### Crystals of space group I-4 that contain selenium and their extinction coefficient at 193 nm, refractive index at 193 nm and density

Here we collect the extinction coefficient at 193 nm, refractive index at 193 nm and density of 6 crystals of space group I-4 that contain selenium. The values come from calculations with PBEsol, run in GPAW.

```
crystal	extinction coefficient at 193 nm	refractive index at 193 nm	density (g/cm³)
Cu2HgSnSe4	2.1	1.85	6.52
CuAgHgSiSe4	1.9	1.92	6.29
ZrZnCuAgSe4	1.5	1.91	5.59
ZnCuAgSiSe4	2.1	2.06	5.43
AlGaCu2Se4	2.3	2.23	5.20
MgCuAgSiSe4	2.0	2.11	4.85
```

AlGaCu2Se4 has the highest refractive index at 193 nm in the table, 2.23. Cu2HgSnSe4 has the lowest, 1.85. There is an inverse trend between the refractive index at 193 nm and the density. Crystals with a higher refractive index at 193 nm mostly show a lower density. CuAgHgSiSe4 and ZrZnCuAgSe4 break the pattern. The refractive index at 193 nm is 1.92 for CuAgHgSiSe4 and 1.91 for ZrZnCuAgSe4. The density is 6.29 g/cm³ for CuAgHgSiSe4 and 5.59 g/cm³ for ZrZnCuAgSe4, so that of CuAgHgSiSe4 is higher.